# Calculated formation energy and Fermi velocity for crystals that contain tungsten

For 14 crystals that contain tungsten, formation energy and Fermi velocity were calculated with PBE using SIESTA. The results are tabulated below. The mean atomic mass column follows directly from each formula and was not calculated.

| crystal | formation energy (eV/atom) | mean Fermi velocity (×10⁵ m/s) | mean atomic mass (u) |
|---|---|---|---|
| NbW2 (Fmmm) | -0.0549 | 7.9 | 153.5 |
| NbW2Mo (P2/m) | -0.0641 | 7.5 | 139.1 |
| TaWMo2 (P2/m) | -0.0911 | 7.4 | 139.2 |
| TiWSi2 (Pmm2) | -0.3069 | 5.7 | 72.0 |
| VWN2 (P-3m1) | -0.8647 | 4.9 | 65.7 |
| WSi2 (fluorite) | 0.5467 | 4.7 | 80.0 |
| TiWSi2 (P-6m2) | -0.2743 | 4.5 | 72.0 |
| NiPtW2 (C2/m) | 0.0704 | 4.4 | 155.4 |
| NbAlW (P-6m2) | 0.1481 | 4.4 | 101.2 |
| CuIrWMo (Pmm2) | -0.0157 | 4.0 | 133.9 |
| TaRuWMo (F-43m) | -0.0982 | 3.9 | 140.5 |
| AuW (CsCl type) | 0.8360 | 3.7 | 190.4 |
| ZrWGe (P3m1) | 0.1460 | 3.6 | 115.9 |
| TiWC (R3m) | -0.4192 | 2.6 | 81.2 |

The Fermi velocity ranges from 2.6 ×10⁵ m/s for TiWC to 7.9 ×10⁵ m/s for NbW2. There is no evident relation between the formation energy and the Fermi velocity among the crystals listed. Averaged over the 3 crystals that contain niobium, the Fermi velocity is 6.6 ×10⁵ m/s. For the rest it is 4.5 ×10⁵ m/s.